The following table gives the volume per atom and density of 14 crystals that contain copper, as calculated with PET-OMat-S in UPET 0.3.1. Values of the mean atomic mass were taken from the chemical formula and did not come from the calculations.

| crystal | volume per atom (Å³) | density (g/cm³) | mean atomic mass (u) |
|---|---|---|---|
| CdCuAgI4 (I-4) | 37.19 | 5.05 | 113.06 |
| AlCuTeS (I2_12_12_1) | 23.02 | 4.51 | 62.55 |
| Cu3AsSe4 (Pmm2) | 22.30 | 5.41 | 72.68 |
| CdCu3S4 (P3m1) | 19.47 | 4.60 | 53.91 |
| Ga6CuIr (P-6m2) | 16.86 | 8.30 | 84.26 |
| InCu6AuS4 (R-3) | 16.77 | 6.78 | 68.44 |
| InFeCuMo (P4mm) | 15.03 | 9.12 | 82.54 |
| CuPtSeO (R3m) | 14.67 | 10.00 | 88.40 |
| Ni3Cu2AgSn2 (Cmmm) | 14.34 | 9.39 | 81.06 |
| Cu2AgIr (Pmm2) | 14.23 | 12.46 | 106.80 |
| CuPt (C2) | 13.92 | 15.43 | 129.31 |
| Al5Ni2Cu2Rh (Cm) | 13.82 | 5.79 | 48.23 |
| Co3NiCu3Hg (P-6m2) | 12.54 | 10.38 | 78.34 |
| Co2Cu3 (Immm) | 11.47 | 8.93 | 61.70 |

Crystals with a higher density generally had a smaller volume per atom. This did not hold for InFeCuMo and Al5Ni2Cu2Rh. The density of InFeCuMo, 9.12 g/cm³, exceeded that of Al5Ni2Cu2Rh, 5.79 g/cm³, but the volume per atom of InFeCuMo was larger, at 15.03 Å³ against 13.82 Å³. Because the mean atomic mass of InFeCuMo (82.54 u) exceeded that of Al5Ni2Cu2Rh (48.23 u), InFeCuMo had the higher density in spite of its larger volume per atom.